Sheets that contain titanium: layer spacing, energy above the bulk and work function

In this experiment 15 sheets that contain titanium were calculated with PBE+D3(BJ) in GPAW 26.7.0, and their layer spacing, energy above the bulk and work function are set out below.

| crystal | form | layer spacing (Å) | energy above the bulk (J/m²) | work function (eV) |
|---|---|---|---|---|
| TiIN | 2 layers | 8.897 | 0.331 | 5.291 |
| TiBrO | 2 layers | 8.002 | 0.370 | 4.775 |
| TiPBr | 2 layers | 7.658 | 0.352 | 5.487 |
| TiTe2 | 4 layers | 6.413 | 0.694 | 4.837 |
| HfTiTe2Se2 | 2 layers | 6.365 | 0.547 | 4.965 |
| TiBr3 | 2 layers | 6.253 | 0.260 | 4.938 |
| ZrHfTiSe6 | 2 layers | 6.018 | 0.498 | 5.328 |
| TiSnSe4 | 4 layers | 5.945 | 0.458 | 5.702 |
| TiSe2 | 4 layers | 5.917 | 0.614 | 5.340 |
| TiTaSe2S2 | 2 layers | 5.913 | 0.581 | 5.099 |
| HfTiSe2S2 | 2 layers | 5.859 | 0.488 | 5.503 |
| TiMoS4 | 2 layers | 5.846 | 0.594 | 6.155 |
| Ti3SnS8 | 2 layers | 5.645 | 0.469 | 6.116 |
| TiVS4 | 2 layers | 5.592 | 0.609 | 5.638 |
| TiS2 | 5 layers | 5.568 | 0.566 | 5.831 |

On the whole, the work function is smaller where the layer spacing is larger. An exception is TiPBr: its layer spacing is larger than that of TiTaSe2S2 (7.658 Å against 5.913 Å), yet its work function is larger (5.487 eV against 5.099 eV).